**Formation energy, density of states near the Fermi level and mean nearest-neighbour distance of crystals of three elements**

Here we give the formation energy, density of states near the Fermi level and mean nearest-neighbour distance of 15 crystals of three elements. The values come from PBEsol calculations in VASP 6.6.1.

```
crystal   structure  formation energy (eV/atom)  DOS within 0.2 eV of the Fermi level (states/eV per atom)  mean nearest-neighbour distance (Å)
CoNi2Mo       F-43m                      0.0704                                                       1.15                               2.4609
HfAlC2       P4/mmm                     −0.0945                                                       0.59                               2.2173
WSi2C3        I-4m2                      0.2507                                                       0.54                               1.9189
SrV2As2       P-3m1                     −0.5666                                                       0.50                               2.5822
ZrNb3N4        R-3m                     −1.4024                                                       0.44                               2.2000
MnCdTe2       P-3m1                     −0.0843                                                       0.43                               2.8923
Al5CuAu4      P-6m2                     −0.2134                                                       0.40                               2.6470
Al2NiAg        R-3m                     −0.2469                                                       0.37                               2.5466
MoSiGe         F222                     −0.3012                                                       0.32                               2.5851
SrNbO3       I4/mcm                     −2.9769                                                       0.26                               2.1477
SnAs2Se4      I-4m2                     −0.0974                                                       0.25                               2.6715
In2GeO2        C2/c                     −0.7395                                                       0.25                               2.1097
ZnReN2     P6_3/mmc                      0.0419                                                       0.25                               2.1572
Cu2PdH2      I4/mmm                      0.0040                                                       0.23                               1.7870
GeSn2Pb5       Pmm2                      0.2470                                                       0.22                               2.8253
```

The density of states near the Fermi level is highest for CoNi2Mo (1.15 states/eV per atom) and lowest for GeSn2Pb5 (0.22 states/eV per atom). For these crystals, the formation energy and the density of states near the Fermi level do not seem to be related.